For 9 point defects in crystals that contain phosphorus, the table gives the density of states near the Fermi level, change in volume per atom and distance to the site's neighbours as calculated in VASP at the PBE level.

```
crystal    crystal structure                                                              defect  DOS within 0.4 eV of the Fermi level (states/eV per atom)  change in volume (%)  mean distance to neighbours (Å)
Na2Re2AsP               P4mm   Te-doped, +3% biaxial strain in the (001) plane, cell of 24 atoms                                                      0.469                 1.743                           2.6951
Al2AsP                 P-3m1                                          Ge-doped, cell of 48 atoms                                                      0.221                 0.626                           2.6870
MoP                  WC type  Sb-doped, +2% biaxial strain in the (0001) plane, cell of 36 atoms                                                      0.447                 1.043                           2.6270
NiMoP2              P6_3/mmc                                           W-doped, cell of 32 atoms                                                      0.341                 0.077                           2.5534
TaNbAsP                 Pmm2                                                            12.5% Ti                                                      0.267                -0.107                           2.5460
ZnPt5P                P4/mmm                                          Se-doped, cell of 28 atoms                                                      0.383                 1.543                           2.5323
ZnGeAsP                  R3m                                          Ga-doped, cell of 28 atoms                                                      0.237                 0.571                           2.4357
In4SbP2N                Pmm2                                                              25% Sn                                                      0.129                 1.125                           2.3118
AlGa5P2N4               P3m1                                                               25% O                                                      0.126                 3.410                           2.0809
```

The density of states near the Fermi level and the distance to the site's neighbours tend to rise together: a higher density of states near the Fermi level usually comes with a larger distance to the site's neighbours. Se-doped ZnPt5P and Ge-doped Al2AsP go against this tendency. Se-doped ZnPt5P has the higher density of states near the Fermi level (0.383 states/eV per atom against 0.221 states/eV per atom), yet its distance to the site's neighbours is smaller: 2.5323 Å against 2.6870 Å. The density of states near the Fermi level is highest for Te-doped Na2Re2AsP, at 0.469 states/eV per atom, and lowest for AlGa5P2N4 with 25% O, at 0.126 states/eV per atom.